### Mean nearest-neighbour distance and density of crystals of space group Fmm2: calculated values

Calculations with PBEsol in CP2K 2026.2 were made for 14 crystals of space group Fmm2, and the mean nearest-neighbour distance and density obtained from them are listed below. The mean atomic mass was not a result of the calculations. It followed directly from the formula.

| crystal | mean atomic mass (u) | mean nearest-neighbour distance (Å) | density (g/cm³) |
|---|---|---|---|
| Ru | 101 | 2.58 | 12.409 |
| WMo3N4 | 66 | 2.15 | 10.989 |
| Lu3GeN3O2 | 75 | 2.02 | 10.495 |
| Hg2Pb2TeSe3 | 148 | 2.78 | 6.808 |
| BaCuGe3 | 84 | 2.71 | 6.468 |
| Y3GeN3O2 | 46 | 2.06 | 6.106 |
| SrCuGe3 | 74 | 2.64 | 6.028 |
| SiSn3 | 96 | 2.66 | 4.673 |
| Al3GaSb2As2 | 68 | 2.55 | 4.251 |
| Cs4Si3Te3 | 100 | 3.01 | 3.931 |
| Cs4Si3Se3 | 85 | 2.87 | 3.785 |
| Cs4Si3S3 | 71 | 2.75 | 3.398 |
| LuYCl3F3 | 53 | 2.29 | 3.396 |
| Si3Ge | 39 | 2.37 | 2.925 |

The mean nearest-neighbour distance ranged from 2.02 Å for Lu3GeN3O2 to 3.01 Å for Cs4Si3Te3. As a tendency, the mean atomic mass increased along with the mean nearest-neighbour distance across the table. An exception was found in Cs4Si3S3 and Ru. Although the mean nearest-neighbour distance was larger for Cs4Si3S3 (2.75 Å) than for Ru (2.58 Å), the mean atomic mass of Cs4Si3S3 was lower: 71 u against 101 u. The mean nearest-neighbour distance of Hg2Pb2TeSe3, 2.78 Å, lay close to that of Cs4Si3S3, 2.75 Å. Their mean atomic mass, on the other hand, was clearly different: 148 u against 71 u.